**Table of lattice parameter c and elastic constant C44 for a set of crystals of space group P4/nmm that contain phosphorus**

Using VASP 6.6.1 with PBEsol, we computed the lattice parameter c and elastic constant C44 for a set of 9 crystals of space group P4/nmm that contain phosphorus, listed in the table that follows.

| crystal | c (Å) | C44 (GPa) |
|---|---|---|
| SrSnP | 8.8904 | 18.9 |
| CsCdP | 8.5453 | 12.7 |
| RbCdP | 8.0409 | 12.8 |
| KMgP | 7.5229 | 15.5 |
| NaMgP | 6.8991 | 16.9 |
| NaZnP | 6.8465 | 26.6 |
| MgAgP | 6.6227 | 39.3 |
| MgCuP | 6.1033 | 60.2 |
| LiBeP | 5.9581 | 42.6 |

Sorting the table by lattice parameter c shows that the elastic constant C44 mostly goes the other way, so a larger lattice parameter c tends to go with a lower elastic constant C44. Not every crystal fits, though. SrSnP has a lattice parameter c of 8.8904 Å against 8.0409 Å for RbCdP, but its elastic constant C44, at 18.9 GPa, is higher than the 12.8 GPa of RbCdP. MgCuP stands out with the highest elastic constant C44 in the table (60.2 GPa), and CsCdP has the lowest elastic constant C44 (12.7 GPa).